We computed lattice parameter a, maximum zone-centre phonon frequency without LO shift and Fermi velocity with PBEsol in SIESTA 5.4.2 for 6 crystals of the CsCl type that contain rhodium, and the table gives the results. The mean atomic mass simply comes from the formula and is not an output of the calculations.

```
crystal  a (Å)  max. phonon at Γ, no LO shift (cm⁻¹)  mean Fermi velocity (×10⁵ m/s)  mean atomic mass (u)
ZrRh     3.258                                   164                           5.595                  97.1
ZnRh     2.973                                   256                           4.750                  84.1
CuRh     2.929                                   247                           3.115                  83.2
FeRh     2.971                                   202                           3.037                  79.4
TiRh     3.078                                   194                           3.537                  75.4
MgRh     3.095                                   284                           5.904                  63.6
```

There is a clear tendency in the table for a higher Fermi velocity to come with a larger lattice parameter a. The tendency does not hold for ZnRh compared with TiRh. Although the Fermi velocity of ZnRh is higher, at 4.750 ×10⁵ m/s against 3.537 ×10⁵ m/s, its lattice parameter a of 2.973 Å is smaller than the 3.078 Å of TiRh. Looking at the lattice parameter a, ZrRh sits at the top with 3.258 Å, while CuRh is at the bottom with 2.929 Å.